Density and mean nearest-neighbour distance of crystals of four elements, as calculated

Each row is one of 13 crystals of four elements, and the columns give the density and mean nearest-neighbour distance. The numbers are calculated, using AM05 as implemented in SIESTA.

```
crystal             density (g/cm³)  mean nearest-neighbour distance (Å)
TiSnPb2O6 (Fm-3m)               8.6                                2.143
Hf2TiMoSi8 (P2)                 6.9                                2.542
YGaIn4N6 (P3)                   6.3                                2.095
Ti3Nb3Si2C4 (P3m1)              5.9                                2.231
KLaNb2O6 (P4/mmm)               5.9                                2.167
In4Sb2AsP (Pc)                  5.4                                2.661
In4Sb2AsP (Pm)                  5.4                                2.663
Li3LaBiP (P3m1)                 5.3                                2.727
AlGa7Sb4As4 (Pm)                5.1                                2.536
ZnAl4CdO8 (F-43m)               4.8                                1.947
Y2ScAlO6 (P-6m2)                4.5                                2.015
LaB2BrO4 (P-1)                  4.5                                1.685
Al2Ga3As2P3 (R3m)               3.9                                2.395
```

If you scan the density column, the top value belongs to TiSnPb2O6 with 8.6 g/cm³ and the bottom value to Al2Ga3As2P3 with 3.9 g/cm³. The density and the mean nearest-neighbour distance seem unrelated for these crystals, at least in any way the table makes clear.